This table holds calculated densities of states near the Fermi level for 8 crystals that contain barium. The method is rSCAN, and the program is VASP. The structures used here were relaxed with PBEsol in advance. The column of mean atomic mass follows directly from each formula.

| crystal | structure | mean atomic mass (u) | DOS within 0.2 eV of the Fermi level (states/eV per atom) |
|---|---|---|---|
| Ba2NbBiO6 | P4/mmm | 67 | 0.124 |
| BaGa2CdPd | P4/nmm | 99 | 0.625 |
| BaNi2As2 | I4/mmm | 81 | 0.723 |
| Ba2CuHgO4 | P4/mmm | 75 | 0.087 |
| Ba2TiTaO6 | P4/mmm | 60 | 0.226 |
| BaHfSb2 | I4/mmm | 140 | 0.750 |
| Ba2CdHgO4 | P4/mmm | 81 | 0.154 |
| BaPd2TeC | P4mm | 98 | 0.378 |

By and large, the crystals with the higher density of states near the Fermi level are also those with the higher mean atomic mass. Compare Ba2TiTaO6 with Ba2CuHgO4. With 0.226 states/eV per atom, Ba2TiTaO6 has the higher density of states near the Fermi level (against 0.087 states/eV per atom), yet its mean atomic mass of 60 u is lower than the 75 u of Ba2CuHgO4. The 4 entries that contain oxygen average 0.148 states/eV per atom in density of states near the Fermi level, against 0.619 states/eV per atom for all other entries. The highest density of states near the Fermi level belongs to BaHfSb2 (0.750 states/eV per atom), the lowest to Ba2CuHgO4 (0.087 states/eV per atom).